Electron–phonon coupling constant and lattice parameter a of crystals of the CsCl type: calculated values

I ran PBEsol calculations in the unnamed plane-wave code for 6 crystals of the CsCl type, and the table gives their electron–phonon coupling constant and lattice parameter a.

| crystal | electron–phonon coupling λ | a (Å) |
|---|---|---|
| YCu | 0.38 | 3.4246 |
| TaNb | 1.10 | 3.2778 |
| ScRu | 0.43 | 3.1668 |
| AlIr | 0.10 | 2.9891 |
| AlRh | 0.12 | 2.9721 |
| AlCo | 0.06 | 2.8227 |

The largest electron–phonon coupling constant in the table belongs to TaNb (1.10), the smallest to AlCo (0.06). The lattice parameter a and the electron–phonon coupling constant tend to move together in this set: crystals with a larger lattice parameter a usually have a larger electron–phonon coupling constant. The tendency does not hold for YCu and TaNb. With 3.4246 Å against 3.2778 Å, YCu has the larger lattice parameter a, but its electron–phonon coupling constant, 0.38, is smaller than that of TaNb, 1.10. Crystals that contain aluminium (3 of them) average 0.09 in electron–phonon coupling constant, while the others average 0.64. Along AlCo 0.06, AlRh 0.12, AlIr 0.10, where one element moves down its group, the electron–phonon coupling constant follows no steady trend.